Crystals of three elements, calculated formation energy, density and mean nearest-neighbour distance

For 17 crystals of three elements, we calculated the formation energy, density and mean nearest-neighbour distance with PBEsol, using VASP 6.6.1. The results are collected in the table below. Keep in mind that the mean atomic mass comes from the formula alone, not from the calculations.

```
crystal,structure,formation energy (eV/atom),density (g/cm³),mean nearest-neighbour distance (Å),mean atomic mass (u)
MgCdS2,I-42d,-1.02,3.533,2.464,50.2
Mg2ZnO3,P3m1,-2.30,3.780,1.973,27.0
SrCaSn,Pnma,-0.72,4.037,3.254,82.1
Sr3GeSe,P3m1,-0.87,4.097,3.101,82.9
Zn4TeS3,Cm,-0.65,4.735,2.362,60.7
ZrSiO4,P-42_1m,-3.00,4.990,1.835,30.6
Ti3SnO8,R-3,-2.63,5.457,1.978,32.5
WTeO6,P4cc,-1.53,6.407,1.874,50.9
ScZn2Ge,P4/mmm,-0.46,6.452,2.770,62.1
Cu2AgN,P4/mmm,0.35,6.862,1.940,62.2
Fe3NiB2,Fmm2,-0.34,7.920,2.118,41.3
Hg2SnS3,P-3m1,-0.23,8.029,2.754,102.7
WMoSi4,Pmmn,-0.53,8.139,2.589,65.4
Nb6CoRh,Pm-3,-0.17,9.204,2.591,89.9
LuRe6Sn6,P6/mmm,0.21,13.879,2.809,154.2
CoPtB,Ima2,-0.12,14.195,2.077,88.3
InNiAu2,I-4m2,-0.09,14.649,2.831,141.9
```

As a rule, the density tends to be higher where the formation energy is higher. Against the tendency, the density of MgCdS2 is lower than that of ZrSiO4 (3.533 g/cm³ against 4.990 g/cm³), even though MgCdS2 has the higher formation energy (-1.02 eV/atom against -3.00 eV/atom). The highest density belongs to InNiAu2, at 14.649 g/cm³. The lowest belongs to MgCdS2, at 3.533 g/cm³.